**Crystals that contain aluminium and their calculated densities of states near the Fermi level**

For 14 crystals that contain aluminium, the densities of states near the Fermi level given in the table were obtained from LDA calculations performed with SIESTA 5.4.2. The geometries were taken from earlier relaxations performed with r2SCAN. Unlike the other columns, the mean atomic mass was obtained from the formula rather than from the calculations.

```
crystal     structure  mean atomic mass (u)  DOS within 0.2 eV of the Fermi level (states/eV per atom)
Hf2Al3           Fdd2                    88                                                      0.525
Al2GaSbN2          Cm                    46                                                      0.167
Al5Ni            P2/m                    32                                                      0.376
TaAlRu2       Heusler                   103                                                      0.037
Al3Ni5           Cmmm                    47                                                      0.488
Al3Cu3Ru4        C2/m                    68                                                      0.792
TiTaAl2C4        C2/m                    41                                                      0.334
Zr2AlC       P6_3/mmc                    55                                                      0.338
ZnAl2GeO6       P-6m2                    29                                                      0.073
BaAl4          I4/mmm                    49                                                      0.272
TiAl3          P4/mmm                    32                                                      0.771
Al3Cu2          P-3m1                    42                                                      0.273
Al4NiPt2Ru       Cmmm                    82                                                      0.346
TiTaVAl5       P4/mmm                    52                                                      0.457
```

Within this table, the density of states near the Fermi level and the mean atomic mass show no clear relation to each other. The highest density of states near the Fermi level in the table is found for Al3Cu3Ru4, at 0.792 states/eV per atom, and the lowest for TaAlRu2, at 0.037 states/eV per atom.